## Table of maximum atomic spin moment and gap between filled and empty levels for point defects in crystals that contain germanium

For 6 point defects in crystals that contain germanium I ran PBEsol calculations in CP2K 2026.2 to get the maximum atomic spin moment and gap between filled and empty levels. The values are in the table.

```
crystal	crystal structure	defect	max. spin moment of an atom (μB)	gap between filled and empty levels (eV)
GeSnO4	P-42_1m	25% V	1.1	0.6
Hf5GeN8	Pm	6.25% C	0.9	1.1
Ba4GeBr4	P-43m	25% S	0.8	0.0
ScNbGe2O8	I-4	Ge vacancy (site 1 of 2), cell of 23 atoms	0.7	0.1
Si3Ge5	R3m	Si vacancy (site 2 of 3), cell of 31 atoms	0.0	0.0
Ge7Sn	P3m1	Ge vacancy (site 6 of 7), cell of 31 atoms	0.0	0.0
```

I see a tendency for the maximum atomic spin moment to be larger where the gap between filled and empty levels is larger. Hf5GeN8 with 6.25% C and GeSnO4 with 25% V do not fit the trend: gap between filled and empty levels 1.1 eV against 0.6 eV, yet maximum atomic spin moment 0.9 μB against 1.1 μB, so the maximum atomic spin moment of Hf5GeN8 with 6.25% C is smaller.